# Calculated lattice parameter a, Young's modulus and lattice parameter b of crystals of space group P2_1 that contain platinum

Calculated values of lattice parameter a, Young's modulus and lattice parameter b for 11 crystals of space group P2_1 that contain platinum are collected in the table. The calculations used PET-OMat-S in UPET.

```
crystal,a (Å),Young's modulus (GPa),b (Å)
FePtGe2,4.869,106.84,4.7198
FePtSiGe,4.642,132.14,4.7056
Al4AgAu2Pt,6.166,95.17,6.4414
MgAlPt2,4.969,127.64,4.9902
FePtSi2,4.626,158.97,4.6928
MnPtSiGe,4.670,141.21,4.6713
CoPtSi2,4.588,108.79,4.6878
PdPtSiGe,4.943,106.08,4.6354
Pt4Si3Ge,5.726,149.07,5.9845
Pt2BiP3,6.027,182.23,6.0426
Al2NiPt,4.769,201.14,4.8000
```

Al4AgAu2Pt shows the largest lattice parameter a here (6.166 Å), CoPtSi2 the smallest (4.588 Å). The lattice parameter b and the lattice parameter a tend to rise together: a crystal whose lattice parameter b is larger usually has a larger lattice parameter a. Against the trend, the lattice parameter a of FePtSiGe (4.642 Å) is smaller than that of PdPtSiGe (4.943 Å), even though the lattice parameter b of FePtSiGe is larger, 4.7056 Å against 4.6354 Å. FePtSi2 and MnPtSiGe also go against the tendency. The lattice parameter b of FePtSi2 is larger, 4.6928 Å compared with 4.6713 Å, but the lattice parameter a of FePtSi2 is smaller, 4.626 Å compared with 4.670 Å. For the 3 crystals that contain iron, the mean lattice parameter a comes to 4.712 Å. The other crystals give a mean of 5.232 Å.